What follows is a table of band gaps for 9 crystals that contain nitrogen, computed with HSE06@PBE in GPAW 26.7.0. The structures were not relaxed with the same method. That step had been done with PBE+D3(BJ) beforehand. Only the mean atomic mass is not a calculated value here. It is taken from the formula of each crystal.

| crystal | structure | mean atomic mass (u) | band gap (eV) |
|---|---|---|---|
| Ga4PN3 | Imm2 | 43.99 | 1.05 |
| Ga2B4P3N3 | Amm2 | 26.47 | 1.30 |
| Al2GaInN4 | Pmm2 | 36.82 | 1.79 |
| Al4PN3 | P-6m2 | 22.62 | 1.94 |
| InAlN2 | P3m1 | 42.45 | 2.10 |
| AlB3PN3 | Pmm2 | 16.55 | 2.29 |
| BSbN2 | R3 | 40.15 | 3.46 |
| AlBN2 | P-3m1 | 16.45 | 3.56 |
| AlB3N4 | P-6m2 | 14.43 | 3.97 |

On the whole, the mean atomic mass goes down as the band gap goes up: where the band gap is larger, the mean atomic mass is mostly lower. An example that does not fit is InAlN2, whose band gap of 2.10 eV is larger than the 1.30 eV of Ga2B4P3N3, while its mean atomic mass, at 42.45 u, is higher than the 26.47 u of Ga2B4P3N3.